**Computed band gap, surface energy and mean nearest-neighbour distance of films that contain fluorine**

I ran AM05 calculations in SIESTA for 6 films that contain fluorine, and the table gives their band gap, surface energy and mean nearest-neighbour distance.

| crystal | crystal structure | film | band gap (eV) | surface energy (J/m²) | mean nearest-neighbour distance (Å) |
|---|---|---|---|---|---|
| Cd2NF(11-20) | R-3m | 3.5 Å | 0.000 | 1.0 | 2.2167 |
| SrZnNF(100) | P4/nmm | 3.7 Å | 1.163 | 0.8 | 2.2044 |
| MgF2(110) | rutile | 16.4 Å | 5.737 | 0.7 | 1.9910 |
| ZrNF(110) | half-Heusler | 3.6 Å | 3.480 | 0.6 | 2.0495 |
| BaIF(100) | P4/nmm | 13.8 Å | 4.185 | 0.3 | 2.9194 |
| PbF2(001) | Pnma | 15.7 Å | 4.344 | 0.2 | 2.4334 |

At the top of the band gap range is MgF2(110) with 5.737 eV, and at the bottom is Cd2NF(11-20) with 0.000 eV. The surface energy and the band gap tend to move in opposite directions in this set. MgF2(110) does not follow this: its surface energy is higher than that of BaIF(100) (0.7 J/m² against 0.3 J/m²), yet its band gap is larger (5.737 eV against 4.185 eV).